### A comparison of formation energy and band gap across crystals of space group R3c that contain oxygen

Using PBE in Quantum ESPRESSO 7.5, I worked out the formation energy and band gap for 18 crystals of space group R3c that contain oxygen, and these calculated values make up the table below. The mean atomic mass in the table is not a calculated result, as it follows directly from the chemical formula.

```
crystal	formation energy (eV/atom)	mean atomic mass (u)	band gap (eV)
MgSiO3	-2.582	20.1	5.100
TiFeO3	-2.187	30.3	0.000
ScGaO3	-2.628	32.5	3.631
YScO3	-3.536	36.4	4.573
AlInO3	-2.184	38.0	2.314
ZrMnO3	-2.571	38.8	1.991
YCoO3	-2.245	39.2	0.412
TiRuO3	-1.979	39.4	0.417
VRuO3	-1.572	40.0	0.000
YGaO3	-2.622	41.3	3.436
ScInO3	-2.478	41.6	2.712
TiInO3	-2.135	42.1	0.000
VInO3	-1.831	42.8	0.000
AlBiO3	-2.046	56.8	2.896
TiIrO3	-1.615	57.6	0.000
ScBiO3	-2.353	60.4	3.127
IrRuO3	-0.480	68.3	0.000
RuBiO3	-0.897	71.6	0.000
```

The formation energy ranges from -3.536 eV/atom for YScO3 up to -0.480 eV/atom for IrRuO3. The data suggest that the formation energy tends to decrease as the band gap increases, even if not every crystal follows this. TiRuO3 and TiFeO3 are a case where the tendency fails, since TiRuO3 has the larger band gap (0.417 eV compared with 0.000 eV) but a formation energy that is higher (-1.979 eV/atom compared with -2.187 eV/atom). A further exception is found with AlBiO3 and YCoO3. Here AlBiO3 has the larger band gap (2.896 eV against 0.412 eV), yet its formation energy is higher than that of YCoO3 (-2.046 eV/atom against -2.245 eV/atom). The mean formation energy is -1.232 eV/atom for the 4 crystals that contain ruthenium and -2.358 eV/atom for all the others.